A comparison of bismuth-doped crystals by change in volume per atom, distance to the site's neighbours, gap between filled and empty levels and maximum atomic spin moment

I used the unnamed code with HSE06 to calculate the change in volume per atom, distance to the site's neighbours, gap between filled and empty levels and maximum atomic spin moment for 8 bismuth-doped crystals. The table gives the values I obtained.

| crystal | crystal structure | defect | change in volume (%) | mean distance to neighbours (Å) | gap between filled and empty levels (eV) | max. spin moment of an atom (μB) |
|---|---|---|---|---|---|---|
| AgInTe2 | I-42d | Bi-doped, cell of 32 atoms | 0.408 | 2.91 | 0.5 | 0.3 |
| ZnTe | wurtzite | Bi-doped, cell of 36 atoms | 2.654 | 3.06 | 0.0 | 0.3 |
| ZnS | wurtzite | Bi-doped, cell of 36 atoms | 3.033 | 2.75 | 0.0 | 0.3 |
| ZrO2 | P2_1/c | Bi-doped, cell of 48 atoms | 1.232 | 2.26 | 1.0 | 0.2 |
| HfO2 | P4_2/nmc | Bi-doped, cell of 48 atoms | 1.488 | 2.16 | 1.1 | 0.2 |
| SiN2 | Pa-3 | Bi-doped, cell of 48 atoms | 4.736 | 2.18 | 0.9 | 0.2 |
| Cu2ZnSnS4 | I-4 | Bi-doped, cell of 40 atoms | 1.093 | 2.60 | 0.4 | 0.1 |
| CdGeP2 | I-42d | Bi-doped, cell of 40 atoms | 2.497 | 2.66 | 0.5 | 0.1 |

As far as I can see, the distance to the site's neighbours tends to be smaller where the gap between filled and empty levels is larger, with some exceptions. For Bi-doped AgInTe2 and Bi-doped Cu2ZnSnS4, the relation is reversed. The gap between filled and empty levels of Bi-doped AgInTe2 is larger (0.5 eV against 0.4 eV), but its distance to the site's neighbours is larger (2.91 Å against 2.60 Å). If I only take the 3 crystals that contain zinc, the mean gap between filled and empty levels is 0.1 eV. The other crystals give a mean of 0.8 eV.